This table covers 12 films with (010) faces. For each crystal it gives the work function, mean nearest-neighbour distance and density of states near the Fermi level. The values come from calculations with PBE in GPAW.

```json
[
  {"crystal": "NiPtGe2(010)", "crystal structure": "Pmc2_1", "film": "18.2 Å", "work function (eV)": 4.689, "mean nearest-neighbour distance (Å)": 2.420, "DOS within 0.2 eV of the Fermi level (states/eV per atom)": 0.45},
  {"crystal": "CoCuSi2(010)", "crystal structure": "Pmc2_1", "film": "11.5 Å", "work function (eV)": 3.988, "mean nearest-neighbour distance (Å)": 2.316, "DOS within 0.2 eV of the Fermi level (states/eV per atom)": 0.50},
  {"crystal": "W3Si5Ge(010)", "crystal structure": "Imm2", "film": "14.6 Å", "work function (eV)": 4.892, "mean nearest-neighbour distance (Å)": 2.592, "DOS within 0.2 eV of the Fermi level (states/eV per atom)": 0.45},
  {"crystal": "TiTaSi2(010)", "crystal structure": "Immm", "film": "4.5 Å", "work function (eV)": 3.762, "mean nearest-neighbour distance (Å)": 2.591, "DOS within 0.2 eV of the Fermi level (states/eV per atom)": 0.59},
  {"crystal": "ZrHfNiP(010)", "crystal structure": "P2_1/m", "film": "5.4 Å", "work function (eV)": 3.559, "mean nearest-neighbour distance (Å)": 2.458, "DOS within 0.2 eV of the Fermi level (states/eV per atom)": 1.18},
  {"crystal": "TaNbWC3(010)", "crystal structure": "Imm2", "film": "8.9 Å", "work function (eV)": 3.790, "mean nearest-neighbour distance (Å)": 2.139, "DOS within 0.2 eV of the Fermi level (states/eV per atom)": 0.62},
  {"crystal": "Ba6AlIn2As3(010)", "crystal structure": "–", "film": "8 Å, In at the surface", "work function (eV)": 2.929, "mean nearest-neighbour distance (Å)": 3.062, "DOS within 0.2 eV of the Fermi level (states/eV per atom)": 1.02},
  {"crystal": "TiTaGe2(010)", "crystal structure": "Amm2", "film": "6.1 Å", "work function (eV)": 3.820, "mean nearest-neighbour distance (Å)": 2.627, "DOS within 0.2 eV of the Fermi level (states/eV per atom)": 0.93},
  {"crystal": "BaScSiGe(010)", "crystal structure": "–", "film": "8 Å, Ge at the surface", "work function (eV)": 3.316, "mean nearest-neighbour distance (Å)": 2.753, "DOS within 0.2 eV of the Fermi level (states/eV per atom)": 0.94},
  {"crystal": "Ni2SiGe(010)", "crystal structure": "P2_1/m", "film": "6.8 Å", "work function (eV)": 4.616, "mean nearest-neighbour distance (Å)": 2.285, "DOS within 0.2 eV of the Fermi level (states/eV per atom)": 0.44},
  {"crystal": "Ta2NbTe6(010)", "crystal structure": "Cm", "film": "3.6 Å", "work function (eV)": 4.760, "mean nearest-neighbour distance (Å)": 2.686, "DOS within 0.2 eV of the Fermi level (states/eV per atom)": 0.86},
  {"crystal": "La2Ni2SiC3(010)", "crystal structure": "–", "film": "9 Å, Si at the surface", "work function (eV)": 4.173, "mean nearest-neighbour distance (Å)": 1.978, "DOS within 0.2 eV of the Fermi level (states/eV per atom)": 0.58}
]
```

The work function and the density of states near the Fermi level tend to move in opposite directions. There may be exceptions. Not every pair follows the trend. For Ta2NbTe6(010), the work function is 4.760 eV and the density of states near the Fermi level is 0.86 states/eV per atom. For CoCuSi2(010), they are 3.988 eV and 0.50 states/eV per atom. So Ta2NbTe6(010) has the larger work function but the higher density of states near the Fermi level. Averaged over the 6 crystals that contain silicon, the density of states near the Fermi level is 0.58 states/eV per atom. Averaged over the others, it is 0.84 states/eV per atom. NiPtGe2(010) (4.689 eV) and Ta2NbTe6(010) (4.760 eV) are close in work function. In density of states near the Fermi level they are far apart, at 0.45 states/eV per atom and 0.86 states/eV per atom. ZrHfNiP(010) has the highest density of states near the Fermi level, with 1.18 states/eV per atom. Ni2SiGe(010) has the lowest, with 0.44 states/eV per atom.